Mean nearest-neighbour distance, elastic constant C11, density and elastic constant C12 across crystals that contain tellurium, calculated values

The table below lists the mean nearest-neighbour distance, elastic constant C11, density and elastic constant C12 of 9 crystals that contain tellurium, which I calculated with MACE-MPA-0+D3(BJ) in MACE 0.3.16.

```
crystal,structure,mean nearest-neighbour distance (Å),C11 (GPa),density (g/cm³),C12 (GPa)
CaCu2GeTe4,I-4,2.6320,47,5.18,40.34
GaIn3Te4,P3m1,2.7447,52,5.68,20.45
Mg2ZnTe2S,P3m1,2.5877,57,3.89,35.48
KGdTeSe,R3m,3.0579,67,5.27,15.45
MnBi2Te2Se2,R3m,2.8597,69,7.47,27.13
Ga8Te3Se3S2,P3m1,2.4708,72,4.98,22.39
Zn5TeC2,P-62m,2.1010,81,5.94,46.39
Cr2SiGeTe6,R3,2.5560,93,6.01,31.48
ZnBe3Te3S,R3m,2.3000,110,4.92,37.62
```

Elastic constant C12 and mean nearest-neighbour distance broadly move in opposite directions. Most crystals with a higher elastic constant C12 have a smaller mean nearest-neighbour distance. An example against the trend: CaCu2GeTe4 has a higher elastic constant C12 than Ga8Te3Se3S2, 40.34 GPa compared with 22.39 GPa, and still a larger mean nearest-neighbour distance, 2.6320 Å compared with 2.4708 Å.